In this section I turn to 8 crystals with the hcp structure. Their density of states near the Fermi level and lattice parameter a, as listed below, come from calculations with r2SCAN+rVV10 that I carried out in VASP 6.6.1.

```
crystal	DOS within 0.2 eV of the Fermi level (states/eV per atom)	a (Å)
Be	0.06	2.26
Cu	0.30	2.53
Rh	1.61	2.70
Pt	1.60	2.73
Ag	0.27	2.89
Zr	0.88	3.24
Lu	1.61	3.50
Y	1.83	3.67
```

A larger lattice parameter a goes, in most cases, with a higher density of states near the Fermi level. Consider Zr and Rh. The lattice parameter a is 3.24 Å for Zr and 2.70 Å for Rh, so Zr has the larger lattice parameter a. Its density of states near the Fermi level, however, is lower: 0.88 states/eV per atom, as against 1.61 states/eV per atom.